Films with (001) faces that contain iodine: calculated electron affinity and minimum direct gap

The table lists the electron affinity and minimum direct gap of 7 films with (001) faces that contain iodine, calculated with HSE06@PBE in GPAW. Structural relaxation preceded the calculations and was carried out with r2SCAN.

| crystal | crystal structure | film | electron affinity (eV) | minimum direct gap (eV) |
|---|---|---|---|---|
| CsBaI3(001) | Pnma | 10.1 Å | 1.51 | 4.7 |
| CsK2I3(001) | – | 12 Å, K at the surface | 1.92 | 4.5 |
| CaI2(001) | Pnnm | 13.7 Å | 1.96 | 4.8 |
| InI(001) | Cmcm | 11.7 Å | 3.34 | 2.3 |
| CsI3(001) | Pnma | 5.0 Å | 3.68 | 3.0 |
| AuTeI(001) | P2_1/c | 14.3 Å | 4.76 | 1.7 |
| CsAg2I3(001) | – | 12 Å, Ag at the surface | 5.27 | 1.9 |

Crystals with a larger minimum direct gap tend to have a smaller electron affinity. CaI2(001) and CsBaI3(001) depart from this tendency. CaI2(001) has the larger minimum direct gap (4.8 eV against 4.7 eV), yet its electron affinity (1.96 eV) is larger than that of CsBaI3(001) (1.51 eV). The smallest minimum direct gap in the table is that of AuTeI(001) (1.7 eV), and the largest minimum direct gap is that of CaI2(001) (4.8 eV).